# Calculated formation energy, density and volume per atom of crystals of space group P4/mmm

The calculations used rev-vdW-DF2 as implemented in CP2K. They were carried out for 7 crystals of space group P4/mmm. The table gives the resulting formation energy, density and volume per atom.

| crystal | formation energy (eV/atom) | density (g/cm³) | volume per atom (Å³) |
|---|---|---|---|
| NaLiSc2S4 | -1.788 | 2.836 | 18.2 |
| Hf2H4SeS | -0.339 | 5.316 | 18.4 |
| HfInN2 | -0.760 | 10.597 | 12.6 |
| K2PdF4 | -2.230 | 3.340 | 18.5 |
| K2PdBr4 | -1.389 | 3.584 | 33.4 |
| K2PdCl4 | -1.547 | 2.700 | 28.7 |
| MgSnTeSe | -0.615 | 5.176 | 28.0 |

Crystals with a higher formation energy mostly have a higher density as well. Compare K2PdCl4 with K2PdF4. K2PdCl4 has the higher formation energy of the two, -1.547 eV/atom against -2.230 eV/atom. Its density is still lower, 2.700 g/cm³ against 3.340 g/cm³. This pair is an exception. These calculations do not show whether every crystal here can be made. Some of them exist only on paper.